Distance to the site's neighbours and change in volume per atom for a set of aluminium-doped crystals: calculated values

Listed below are 9 aluminium-doped crystals together with their distance to the site's neighbours and change in volume per atom. Each value is the result of a PBEsol calculation performed in the unnamed code.

| crystal | crystal structure | defect | mean distance to neighbours (Å) | change in volume (%) |
|---|---|---|---|---|
| Sc5Ge3 | P6_3/mcm | Al-doped, cell of 32 atoms | 2.98 | 0.771 |
| GaAg3 | Cu3Au type | Al-doped, cell of 32 atoms | 2.84 | -0.188 |
| Ga4SnSb2Te | I-42m | Al-doped, cell of 32 atoms | 2.67 | 0.023 |
| PtSi | Pnma | Al-doped, cell of 32 atoms | 2.65 | 0.283 |
| IrSnSe | P2_1/c | Al-doped, cell of 36 atoms | 2.62 | -0.791 |
| Ga8In2Sb5As5 | Cm | Al-doped, cell of 40 atoms | 2.60 | 0.116 |
| Si2Ge3Sn | Cm | Al-doped, cell of 36 atoms | 2.50 | 0.301 |
| HgSe | zinc blende | Al-doped, cell of 32 atoms | 2.44 | -0.568 |
| BaNiO2 | Cmcm | Al-doped, cell of 32 atoms | 1.85 | 0.264 |

The largest distance to the site's neighbours in the table belongs to Al-doped Sc5Ge3 (2.98 Å), the smallest to Al-doped BaNiO2 (1.85 Å). The distance to the site's neighbours and the change in volume per atom do not appear to be related in any systematic way here. Al-doped IrSnSe and Al-doped Ga8In2Sb5As5 differ little in distance to the site's neighbours, with 2.62 Å and 2.60 Å respectively, but considerably in change in volume per atom, with -0.791 % and 0.116 %.